So what's in the table: 8 crystals of space group P2/m that contain rhenium, with volume per atom and lattice parameter c for each, worked out using PBE in SIESTA 5.4.2.

| crystal | volume per atom (Å³) | c (Å) |
|---|---|---|
| Hf4Ta3NbRe4 | 18.69 | 7.59 |
| Hf4TaNb3Re4 | 18.67 | 7.59 |
| ZnReS4 | 17.58 | 5.87 |
| TiTaNb2Re4 | 16.11 | 5.27 |
| NiReS4 | 15.74 | 5.73 |
| CrReS4 | 15.28 | 5.79 |
| TiRe7 | 15.14 | 5.19 |
| FeReS4 | 15.08 | 5.67 |

Roughly speaking, crystals with a larger volume per atom tend to have a larger lattice parameter c too. TiTaNb2Re4 and CrReS4 don't follow the trend. The volume per atom of TiTaNb2Re4 is 16.11 Å³, that of CrReS4 15.28 Å³, yet TiTaNb2Re4 has the smaller lattice parameter c: 5.27 Å against 5.79 Å. If you split off the 3 crystals that contain niobium, their average lattice parameter c is 6.82 Å, compared with 5.65 Å for the others.

Measured volumes are usually a bit smaller than those from PBE, so the calculated densities run slightly low.